In the table, 15 crystals that contain nitrogen are listed together with their density, bulk modulus, maximum zone-centre phonon frequency without LO shift and elastic constant C33, obtained from SevenNet-l3i5+D3(BJ) calculations performed in SevenNet 0.13.0.

```
crystal    structure  density (g/cm³)  bulk modulus (GPa)  max. phonon at Γ, no LO shift (cm⁻¹)  C33 (GPa)
Sr2NF           R-3m              4.6                52.8                                 395.5      86.29
GaIn4N5          I-4              6.7               140.1                                 576.8     177.64
ScGaIn4N6         P3              6.2               136.3                                 586.2     216.98
Y2GaInN4       P-42m              5.5               133.8                                 606.8     157.25
YSc2In2N5        R3m              6.3               185.1                                 632.3     321.69
Zr2BrN2Cl        R3m              5.0                55.0                                 642.2      46.65
YAlN2          P-6m2              4.3               150.9                                 650.2     246.71
AlCuNCl         P3m1              4.3               128.3                                 686.3     222.63
Sc4GaN5         R-3m              4.9               208.4                                 710.9     404.09
Be2InN2Cl      P-6m2              5.0               191.0                                 726.0     436.17
YBe2N2Cl       P-6m2              4.1               139.5                                 732.1     425.76
Al5GaN6           R3              3.8               200.0                                 733.1     361.34
Sc5Al3N8        R-3m              4.3               216.4                                 808.9     464.32
HfSi5N8         R-3m              5.6               300.9                                 942.0     585.64
InBPN            R3m              5.1               149.9                                1008.9     251.55
```

Of the crystals listed, HfSi5N8 has the highest bulk modulus, 300.9 GPa, and Sr2NF has the lowest bulk modulus, 52.8 GPa. A broad positive relation between bulk modulus and elastic constant C33 is observed: a higher bulk modulus mostly goes with a higher elastic constant C33. Compare YSc2In2N5 and YBe2N2Cl: the bulk modulus is higher for YSc2In2N5 (185.1 GPa against 139.5 GPa), whereas the elastic constant C33 of YSc2In2N5 is lower (321.69 GPa against 425.76 GPa). This does not follow the tendency. A comparison of GaIn4N5 and YBe2N2Cl shows that a similar bulk modulus (140.1 GPa, 139.5 GPa) does not imply a similar elastic constant C33 (177.64 GPa, 425.76 GPa).